# Formation energy and volume per atom in a set of crystals of two elements

For 16 crystals of two elements the calculated formation energy and volume per atom are given below. The calculations used MACE-MPA-0 and were run in MACE. The mean atomic mass column comes from the formulas, not from the calculations.

| crystal | mean atomic mass (u) | formation energy (eV/atom) | volume per atom (Å³) |
|---|---|---|---|
| ZrHf3 (Pmm2) | 156.67 | 0.00 | 22.7 |
| TaAg (Cmmm) | 144.41 | 0.36 | 17.5 |
| MgAu2 (cubic Laves) | 139.41 | −0.29 | 20.0 |
| In3Sn (I4/mmm) | 115.79 | 0.01 | 27.3 |
| SnSe2 (Fd-3m) | 92.22 | −0.37 | 27.9 |
| SrGe2 (I4/mmm) | 77.63 | −0.20 | 29.4 |
| Ag2O (antifluorite) | 77.25 | 0.03 | 15.9 |
| AlAg (R-3m) | 67.43 | −0.05 | 16.8 |
| NbSi (Cmmm) | 60.50 | −0.32 | 15.8 |
| Fe3Ni5 (Pmm2) | 57.62 | −0.02 | 11.4 |
| FeCo (Amm2) | 57.39 | 0.00 | 11.6 |
| NbSi2 (fluorite) | 49.69 | 0.34 | 18.7 |
| Be2Sn (antifluorite) | 45.58 | 0.54 | 15.7 |
| TiAl (Pmmm) | 37.42 | −0.20 | 16.6 |
| TiAl5 (C2/m) | 30.46 | −0.18 | 16.0 |
| Al2O3 (Ia-3) | 20.39 | −3.15 | 9.0 |

Crystals with a higher mean atomic mass tend to have a larger volume per atom as well, though not in every case. Ag2O and NbSi2 go against this tendency. Ag2O has the higher mean atomic mass (77.25 u against 49.69 u), yet its volume per atom is smaller (15.9 Å³ against 18.7 Å³). SrGe2 and Ag2O are almost equal in mean atomic mass, at 77.63 u and 77.25 u, but clearly apart in volume per atom, at 29.4 Å³ and 15.9 Å³.